## Calculated formation energy, density of states near the Fermi level and mean nearest-neighbour distance for crystals of space group Pmm2

Below are 8 crystals of space group Pmm2. Their formation energy, density of states near the Fermi level and mean nearest-neighbour distance come from PBEsol calculations carried out in VASP 6.6.1.

```
crystal,formation energy (eV/atom),DOS within 0.2 eV of the Fermi level (states/eV per atom),mean nearest-neighbour distance (Å)
ZnSnS2,-0.41,0.211,2.54
In2CuAg,0.10,0.292,2.80
Hf2TiCrN4,-1.60,0.382,2.12
Al5NiCu2,-0.17,0.384,2.52
CoNiPtSi3,-0.42,0.548,2.32
VAuSeO,-0.68,0.598,2.14
Zr3Ag3Hg2,-0.05,0.616,2.90
CoCu4Ag3,0.21,0.666,2.60
```

Crystals with a larger mean nearest-neighbour distance mostly have a higher formation energy as well. For Zr3Ag3Hg2 and CoCu4Ag3, the mean nearest-neighbour distance is 2.90 Å and 2.60 Å, and the formation energy is -0.05 eV/atom and 0.21 eV/atom. Here the crystal with the larger mean nearest-neighbour distance has the lower formation energy, against the tendency. The 3 crystals that contain silver have a mean formation energy of 0.09 eV/atom, the others one of -0.66 eV/atom. With mean nearest-neighbour distances of 2.12 Å and 2.14 Å, Hf2TiCrN4 and VAuSeO are almost equal in this respect. Their formation energies, -1.60 eV/atom and -0.68 eV/atom, are not. The highest formation energy belongs to CoCu4Ag3, at 0.21 eV/atom. The lowest belongs to Hf2TiCrN4, at -1.60 eV/atom.